### Films with (110) faces: surface energy, ionisation energy and electron affinity

The table lists the surface energy, ionisation energy and electron affinity of 12 films with (110) faces, calculated with r2SCAN+rVV10 in the unnamed plane-wave code.

| crystal | crystal structure | film | surface energy (J/m²) | ionisation energy (eV) | electron affinity (eV) |
|---|---|---|---|---|---|
| Cs3AlF6(110) | Fm-3m | 13.0 Å | 0.4 | 6.85 | 0.987 |
| ScN(110) | zinc blende | 6.8 Å | 1.9 | 3.79 | 1.971 |
| MgO(110) | rock salt | 11.9 Å | 2.7 | 4.86 | 2.200 |
| MgSiO3(110) | Cmcm | 5.2 Å | 1.3 | 7.09 | 2.778 |
| Ti3Pb2O8(110) | C2/m | 16.0 Å | 0.8 | 5.42 | 3.127 |
| LaNiBi(110) | half-Heusler | 7.0 Å | 1.2 | 3.55 | 3.522 |
| PbTe(110) | rock salt | 18.1 Å | 0.5 | 4.90 | 3.924 |
| HgZnTe2(110) | I-42d | 13.4 Å | 0.3 | 5.24 | 4.005 |
| HfNiGe(110) | half-Heusler | 12.3 Å | 2.6 | 4.23 | 4.088 |
| PbS(110) | rock salt | 10.4 Å | 0.7 | 4.44 | 4.260 |
| TiO2(110) | I4_1/amd | 9.3 Å | 1.6 | 6.99 | 4.340 |
| SiGeO4(110) | I4_1md | 4.3 Å | 1.4 | 9.08 | 5.120 |

No clear link between surface energy and ionisation energy appears in these data.